### The mean nearest-neighbour distance and formation energy of crystals that contain molybdenum

This section turns to 9 crystals that contain molybdenum, whose mean nearest-neighbour distance and formation energy were computed with PET-OMAD-S as implemented in UPET and are listed in the table that follows.

```
crystal     structure  mean nearest-neighbour distance (Å)  formation energy (eV/atom)
MoSi4C5          P3m1                               1.8986                       -0.04
Mo2C             Pbcn                               2.0901                       -0.20
WMoN2              Cm                               2.1586                       -0.52
TaNbMo4P6          Cm                               2.4498                       -0.85
IrRuMo2Si8       Cmmm                               2.4700                       -0.30
WMo3Si8          Immm                               2.5900                       -0.56
TiNbMo4          P2/m                               2.6852                       -0.11
TaWMo            Fmm2                               2.7176                       -0.06
ZrWMo            Imma                               2.8190                       -0.13
```

In this table, the formation energy and the mean nearest-neighbour distance do not appear to be related in any clear way.